# Calculated outward shift of the neighbours and maximum shift of a host atom for point defects in crystals that contain molybdenum

Below are outward shift of the neighbours and maximum shift of a host atom of 9 point defects in crystals that contain molybdenum. All values come from PET-OMat-S+D3(BJ) calculations run in UPET.

| crystal | crystal structure | defect | mean outward shift of neighbours (Å) | max. shift of a host atom (Å) |
|---|---|---|---|---|
| Mo4TeSe4S3 | Pm | Se vacancy (site 1 of 4), cell of 23 atoms | 0.012 | 0.07 |
| W3MoSe7S | P3m1 | W vacancy (site 1 of 3), cell of 35 atoms | -0.071 | 0.07 |
| WMoS4 | R3m | S vacancy (site 2 of 4), cell of 23 atoms | -0.006 | 0.06 |
| WMoTe2Se2 | P3m1 | Te-on-Se antisite (next to 3 Mo), cell of 24 atoms | 0.054 | 0.06 |
| Mo2TeSe3 | Pmm2 | Se vacancy (site 3 of 3), cell of 23 atoms | -0.008 | 0.07 |
| WMoTeS3 | P3m1 | S vacancy (site 1 of 3), cell of 23 atoms | 0.010 | 0.11 |
| WMoSe4 | P-6m2 | Se-on-W antisite, cell of 24 atoms | 0.109 | 0.17 |
| Mo2Te2SeS | P3m1 | Se-on-Te antisite (site 1 of 2), cell of 24 atoms | -0.026 | 0.03 |
| Mo4TeSeS6 | Cm | Se-on-S antisite (site 4 of 6), cell of 24 atoms | 0.025 | 0.03 |

Across these entries the outward shift of the neighbours and the maximum shift of a host atom vary without a clear pattern between them.